### Debye temperature, shear modulus and volume per atom for a set of crystals that contain cadmium

In the table below, 10 crystals that contain cadmium are listed together with their Debye temperature, shear modulus and volume per atom, which were calculated with PET-OMAD-S using UPET.

```json
[
  {"crystal": "CdPb2TeSe2", "structure": "Immm", "elastic Debye temperature (K)": 175.7, "shear modulus (GPa)": 20.6, "volume per atom (Å³)": 27.7},
  {"crystal": "ZnCd3Te3Se", "structure": "R3m", "elastic Debye temperature (K)": 175.4, "shear modulus (GPa)": 15.7, "volume per atom (Å³)": 31.0},
  {"crystal": "LaCdGe", "structure": "P6_3mc", "elastic Debye temperature (K)": 256.8, "shear modulus (GPa)": 37.0, "volume per atom (Å³)": 25.1},
  {"crystal": "MgZn8CdSe10", "structure": "Pm", "elastic Debye temperature (K)": 252.8, "shear modulus (GPa)": 24.2, "volume per atom (Å³)": 23.3},
  {"crystal": "ZnCdC2O6", "structure": "R-3", "elastic Debye temperature (K)": 460.2, "shear modulus (GPa)": 43.1, "volume per atom (Å³)": 10.3},
  {"crystal": "Cd3SnTe4", "structure": "Imma", "elastic Debye temperature (K)": 194.3, "shear modulus (GPa)": 22.6, "volume per atom (Å³)": 27.8},
  {"crystal": "GaCd3Pt2", "structure": "Pn-3m", "elastic Debye temperature (K)": 127.7, "shear modulus (GPa)": 11.5, "volume per atom (Å³)": 20.4},
  {"crystal": "Ta2Zn3CdN6", "structure": "C2", "elastic Debye temperature (K)": 251.2, "shear modulus (GPa)": 25.6, "volume per atom (Å³)": 11.9},
  {"crystal": "CdGeAs2", "structure": "Aem2", "elastic Debye temperature (K)": 234.8, "shear modulus (GPa)": 23.5, "volume per atom (Å³)": 25.2},
  {"crystal": "Mg3CdO4", "structure": "Pm-3m", "elastic Debye temperature (K)": 641.9, "shear modulus (GPa)": 88.7, "volume per atom (Å³)": 10.6}
]
```

As a rule, the crystals with the higher shear modulus are also those with the higher Debye temperature. This does not hold for Ta2Zn3CdN6 and MgZn8CdSe10. The shear modulus of Ta2Zn3CdN6 is higher (25.6 GPa against 24.2 GPa), but its Debye temperature is lower (251.2 K against 252.8 K).